Listed below are 15 films that contain tellurium together with their electron affinity and minimum direct gap, as calculated with r2SCAN using the unnamed code.

```
crystal             crystal structure                    film  electron affinity (eV)  minimum direct gap (eV)
Sc6TeO12(11-20)                   R-3                   9.2 Å                    1.67                      3.8
MgZnHgTe3(11-20)                 P3m1                   4.5 Å                    3.24                      2.4
MgCd4Te4S(010)                     Cm                   4.6 Å                    3.28                      2.6
MgZn2Cd2Te5(11-20)                R3m                   8.9 Å                    3.44                      2.2
Zn6Cd2TeS7(11-20)                   –  8 Å, Te at the surface                    3.50                      2.7
Bi2TeO2(101)                   I4/mmm                   3.8 Å                    3.59                      1.6
Zn2Cd3Te3S2(11-20)                R3m                   8.5 Å                    3.74                      2.0
PbTe(11-20)                 NiAs type                   9.0 Å                    3.79                      1.3
ZnCd4Te4Se(100)                 I-4m2                   9.0 Å                    3.79                      1.8
CdHgTeS(11-20)                    R3m                   4.5 Å                    3.82                      1.9
SnPbTeS(11-20)                    R3m                  11.0 Å                    3.85                      0.8
Sc2Ge2Te4Se(010)                   Cm                   8.6 Å                    3.89                      1.4
MgTe(10-10)                 NiAs type                   7.2 Å                    3.90                      2.4
HgTe(110)                 zinc blende                   6.9 Å                    4.08                      1.0
CdHg2Te2Se(11-20)                P3m1                   9.2 Å                    4.20                      1.2
```

With 3.8 eV, the minimum direct gap of Sc6TeO12(11-20) is the largest in the table. That of SnPbTeS(11-20), 0.8 eV, is the smallest. The table shows a tendency for the minimum direct gap to be smaller in crystals whose electron affinity is larger. MgTe(10-10) and Bi2TeO2(101) run against this tendency. MgTe(10-10) has the larger electron affinity of the two (3.90 eV and 3.59 eV), while its minimum direct gap is larger (2.4 eV and 1.6 eV). SnPbTeS(11-20) and MgTe(10-10) have nearly the same electron affinity, 3.85 eV and 3.90 eV, but clearly different values of minimum direct gap, 0.8 eV and 2.4 eV.